Density, formation energy and mean nearest-neighbour distance for crystals of space group C2/m that contain nitrogen

For this exercise, 10 crystals of space group C2/m that contain nitrogen were calculated with PET-OMat-S in UPET, and the table gives their density, formation energy and mean nearest-neighbour distance.

| crystal | density (g/cm³) | formation energy (eV/atom) | mean nearest-neighbour distance (Å) |
|---|---|---|---|
| YSc6AlN8 | 4.44 | -1.7824 | 2.19 |
| Zr2Hf2CN3 | 10.15 | -1.6426 | 2.28 |
| Ti6C5N | 4.96 | -1.0498 | 2.16 |
| Y3Ga4N7 | 6.18 | -0.7268 | 2.12 |
| ZrHfV4N6 | 7.71 | -1.2404 | 2.07 |
| La4B2N5 | 6.50 | -1.4005 | 1.96 |
| Si3Ge2SnN8 | 5.54 | -0.3140 | 1.87 |
| Ti5SnN6 | 6.01 | -1.2084 | 2.15 |
| Y3Al4N7 | 4.85 | -1.3032 | 2.07 |
| Y3In4N7 | 7.10 | -0.6307 | 2.37 |

Comparing the formation energy and the mean nearest-neighbour distance column, we find no clear trend between them. In this set, no crystal has a formation energy above that of Si3Ge2SnN8 (-0.3140 eV/atom), and none has one below that of YSc6AlN8 (-1.7824 eV/atom). Consider Y3Al4N7 -1.3032 eV/atom, Y3Ga4N7 -0.7268 eV/atom, Y3In4N7 -0.6307 eV/atom. Here a single element moves down its group, and the formation energy grows at each step.